This covers 17 crystals that contain silicon. The density, maximum atomic spin moment and mean nearest-neighbour distance in the table were all obtained from PBEsol calculations in GPAW.

```
crystal,structure,density (g/cm³),max. spin moment of an atom (μB),mean nearest-neighbour distance (Å)
Na4VSiF12,R-3m,3.0,0.94,1.9733
VSiC2,P3m1,3.9,0.51,1.8998
VSiSnC,P3m1,5.0,2.17,2.0704
FeSi,rock salt,5.5,1.24,2.3340
Cr6AlSiC4,P-6m2,5.8,0.84,2.0589
ZrVCo4Si4,C2/m,6.4,0.42,2.3129
ZrCo7Si8,Pmmm,6.6,0.38,2.3645
LiRu3Si2,P6/mmm,6.6,0.37,2.5289
Ti3Co3SiGe2,P-62m,7.0,0.10,2.4236
Mn3Si,Cu3Au type,7.2,1.57,2.5099
Fe3Si,Fm-3m,7.6,2.47,2.4061
Fe6SiGeSn,P-6,8.0,2.29,2.3889
MnNiRhSi,F-43m,8.3,3.29,2.5137
HfMnSi2,Pmn2_1,8.5,1.09,2.4443
MnFeW2Si4,Pmm2,9.4,1.04,2.3954
FeWSi2,Amm2,9.4,0.93,2.3935
Co2WSi,Heusler,11.5,0.39,2.4887
```

Comparing the maximum atomic spin moment with the density across the table, there is no clear pattern. Na4VSiF12 and FeWSi2 are practically tied on maximum atomic spin moment (0.94 μB vs. 0.93 μB), while the density differs clearly (3.0 g/cm³ vs. 9.4 g/cm³).